The change in volume per atom, maximum gap near the Fermi level and distance to the site's neighbours of 11 point defects in crystals that contain aluminium are collected here. Each value is the result of a calculation with PBEsol in the unnamed code.

```
crystal,crystal structure,defect,change in volume (%),max. gap near the Fermi level (eV),mean distance to neighbours (Å)
ScAlIn3N5,R3m,"O-doped, cell of 30 atoms",0.925,0.2,2.17
Al3In4Sb7,Cm,"Bi-doped, cell of 42 atoms",0.403,0.2,2.86
AlGa2InAs4,P-4m2,"Cd-doped, cell of 32 atoms",-0.297,0.3,2.59
Al8SbAs7,C2,7.14% Sn,1.623,0.8,2.63
GaAlP2,P3m1,"Cd-doped, cell of 36 atoms",0.912,1.4,2.49
BaLaAlS4,P2_1/m,"Si-doped, cell of 28 atoms",-1.220,1.5,2.12
Zn3Al2Se6,R3,"Cd-doped, cell of 44 atoms",0.142,1.8,2.61
LaAlO3,R-3c,7.14% Pb,3.767,2.6,2.19
Al4Bi2O9,Pbam,"Sb-doped, cell of 30 atoms",-0.513,2.6,2.12
AlN,wurtzite,"O-doped, +2.4% biaxial strain in the (0001) plane, cell of 48 atoms",0.531,3.4,1.98
LiAlO2,P4_12_12,6.25% Mg,1.539,4.4,2.00
```

Between the maximum gap near the Fermi level and the change in volume per atom, this table shows no clear connection. The change in volume per atom is largest for LaAlO3 with 7.14% Pb, at 3.767 %, and smallest for Si-doped BaLaAlS4, at -1.220 %. Crystals that contain oxygen, 3 in all, average 1.598 % in change in volume per atom, against 0.377 % for the rest.